### Films with (100) faces and their calculated minimum direct gap, surface energy and mean nearest-neighbour distance

We calculated the minimum direct gap, surface energy and mean nearest-neighbour distance of 9 films with (100) faces with r2SCAN, using VASP, and the results are collected in the following table.

```
crystal        crystal structure    film  minimum direct gap (eV)  surface energy (J/m²)  mean nearest-neighbour distance (Å)
BaTeS2(100)              P-42_1m   3.6 Å                    1.275                  0.446                               2.6239
TiGeO4(100)              P-42_1m   9.1 Å                    2.539                  1.015                               1.8498
CdHg4S5(100)                Imm2   6.2 Å                    1.296                  0.317                               2.5025
CaLaAlO4(100)               I4mm   7.4 Å                    3.755                  1.364                               2.0115
LiC(100)                    Immm  10.9 Å                    3.821                  0.577                               1.7124
Ga2InSb3(100)              I-4m2   8.8 Å                    0.715                  0.504                               2.6844
In3SbAs2(100)              I-4m2   6.6 Å                    0.929                  0.545                               2.6798
HfO2(100)               I4_1/amd   4.0 Å                    5.069                  1.089                               1.9639
Mg4ZnO5(100)                C2/m  12.9 Å                    0.582                  3.345                               1.9941
```

The data indicate an inverse tendency: where the minimum direct gap is larger, the mean nearest-neighbour distance is mostly smaller. One departure from the trend involves BaTeS2(100) and Mg4ZnO5(100): BaTeS2(100) has the larger minimum direct gap of the two (1.275 eV versus 0.582 eV) but the larger mean nearest-neighbour distance (2.6239 Å versus 1.9941 Å). The minimum direct gap is largest for HfO2(100) (5.069 eV) and smallest for Mg4ZnO5(100) (0.582 eV).